Densities of crystals of space group Pm

This table lists the densities of 11 crystals of space group Pm, calculated with rev-vdW-DF2 in CP2K. The column of mean atomic mass is computed from composition, not from the calculations.

| crystal | mean atomic mass (u) | density (g/cm³) |
|---|---|---|
| Re3WTe7S | 139 | 9.094 |
| WAsBr | 113 | 8.795 |
| W4Te5Se3 | 134 | 9.030 |
| WMoSe4 | 99 | 7.701 |
| HfTi3Si2Ge2 | 65 | 6.728 |
| NbMoSe2S2 | 68 | 5.661 |
| InGe4Bi3Te10 | 128 | 6.339 |
| Cd5HgS6 | 80 | 5.067 |
| Mo4Te5Se3 | 105 | 7.111 |
| Nb3Al2GaN8 | 37 | 4.419 |
| SnPbI2Br2 | 123 | 5.205 |

As a tendency, the mean atomic mass is higher for crystals whose density is higher. WMoSe4 and InGe4Bi3Te10 run against the tendency: with a density of 7.701 g/cm³ against 6.339 g/cm³, WMoSe4 has the higher density, whereas its mean atomic mass, 99 u against 128 u, is lower.

The atoms of InGe4Bi3Te10 take up more room than those of WMoSe4 (33.6 Å³ against 21.4 Å³ per atom). This is the reason InGe4Bi3Te10 is the less dense of the two, even though its atoms are heavier. Another exception is found for HfTi3Si2Ge2 and SnPbI2Br2. Of the two, HfTi3Si2Ge2 has the higher density, at 6.728 g/cm³ against 5.205 g/cm³, while its mean atomic mass (65 u) is lower than that of SnPbI2Br2 (123 u). The volume per atom of SnPbI2Br2 is 39.3 Å³, compared with 16.2 Å³ for HfTi3Si2Ge2. This difference outweighs the heavier atoms of SnPbI2Br2, which is why SnPbI2Br2 is the less dense crystal. Values of the density lie between 4.419 g/cm³, for Nb3Al2GaN8, and 9.094 g/cm³, for Re3WTe7S. For the 4 crystals that contain tungsten, the density averages 8.655 g/cm³. The other crystals average 5.790 g/cm³.